### Computed density of states near the Fermi level and maximum atomic spin moment of films with (110) faces

The density of states near the Fermi level and maximum atomic spin moment of 12 films with (110) faces were calculated with RPBE in GPAW and are listed below. Structures: relaxed with PBEsol before these calculations.

```
crystal         crystal structure                     film  DOS within 0.2 eV of the Fermi level (states/eV per atom)  max. spin moment of an atom (μB)
VPtSi(110)                      –   8 Å, Si at the surface                                                      0.704                              1.70
BaMnAu2(110)               P4/mmm                    7.3 Å                                                      0.612                              4.03
ScTaFeRu(110)                P4mm                    8.7 Å                                                      0.797                              0.91
FePd(110)                  P4/mmm                    9.4 Å                                                      0.858                              3.08
Co3Cu2Si4(110)                  –  11 Å, Cu at the surface                                                      0.562                              0.36
MgFeCuMo(110)                P4mm                    3.7 Å                                                      0.625                              2.58
Ti2In3N5(110)                   –   8 Å, Ti at the surface                                                      0.461                              0.41
FeCu(110)                  P4/mmm                    7.0 Å                                                      0.802                              2.81
Ti2W3(110)                      –  11 Å, Ti at the surface                                                      1.097                              0.24
ZnCo2Sn(110)               P4/mmm                    4.3 Å                                                      1.255                              1.36
Fe3Sn(110)                  Fm-3m                    4.2 Å                                                      0.909                              2.42
TiAu(110)                    Pmma                    4.9 Å                                                      1.189                              0.68
```

There is no clear relation between the maximum atomic spin moment and the density of states near the Fermi level of these crystals. For the 3 crystals that contain titanium, the maximum atomic spin moment averages 0.44 μB. For the remaining crystals it averages 2.14 μB.